Values of maximum zone-centre phonon frequency without LO shift, mean nearest-neighbour distance and Fermi velocity for a set of crystals that contain platinum

We look at 6 crystals that contain platinum in this table. The columns hold the maximum zone-centre phonon frequency without LO shift, mean nearest-neighbour distance and Fermi velocity. Every value was calculated with CP2K 2026.2 using PBE.

```
crystal  structure  max. phonon at Γ, no LO shift (cm⁻¹)  mean nearest-neighbour distance (Å)  mean Fermi velocity (×10⁵ m/s)
Pt2Si       I4/mmm                                   331                               2.4909                           10.19
CdPtS2      P4/mmm                                   277                               2.6280                            8.72
LiPt       WC type                                   424                               2.6425                            8.49
PtWGe2     Heusler                                   187                               2.7229                            6.43
NiPtTe2      P-3m1                                   186                               2.7337                            4.98
PtTe       WC type                                    64                               2.8617                            4.59
```

Sort the crystals by mean nearest-neighbour distance. Then sort them by Fermi velocity. The second order is exactly the first one reversed. There is no exception in this table. Which crystal has the highest Fermi velocity? It is Pt2Si, at 10.19 ×10⁵ m/s. The lowest belongs to PtTe, at 4.59 ×10⁵ m/s.